**Crystals that contain hafnium: mean nearest-neighbour distance, density and effective electron mass**

The table lists mean nearest-neighbour distance, density and effective electron mass for 9 crystals that contain hafnium, calculated with PBE in VASP.

```
crystal,structure,mean nearest-neighbour distance (Å),density (g/cm³),electron mass (mₑ)
HfSn2Pb3O9,P4/mmm,2.2321,9.250,0.3
Ca2Hf3PbO9,P4/mmm,2.2176,7.666,0.8
ZrHf2O6,P-3m1,2.1944,9.149,1.1
Mg2HfTiO6,P4/mmm,2.0855,4.940,0.3
ZrHf3O8,P-1,2.0633,9.238,0.9
ZrHfO4,P2_12_12,2.0513,7.344,1.4
BaHfMn2O6,R3,2.0449,6.757,2.7
HfTi2SnO8,Imm2,1.9834,6.164,0.8
HfSi2Ge2SnN8,Pm,1.8219,5.433,0.3
```

The largest mean nearest-neighbour distance belongs to HfSn2Pb3O9, at 2.2321 Å, and the smallest mean nearest-neighbour distance to HfSi2Ge2SnN8, at 1.8219 Å. A larger mean nearest-neighbour distance generally goes with a higher density here, though not in every case.

The tendency fails for Mg2HfTiO6 compared with BaHfMn2O6. Its mean nearest-neighbour distance is larger (2.0855 Å against 2.0449 Å), but its density is lower (4.940 g/cm³ against 6.757 g/cm³). Ca2Hf3PbO9 is another exception: its mean nearest-neighbour distance is larger than that of ZrHf3O8 (2.2176 Å against 2.0633 Å), yet its density, 7.666 g/cm³, is lower than the 9.238 g/cm³ of ZrHf3O8. With PBE, expect volumes slightly above the measured values and densities correspondingly slightly low.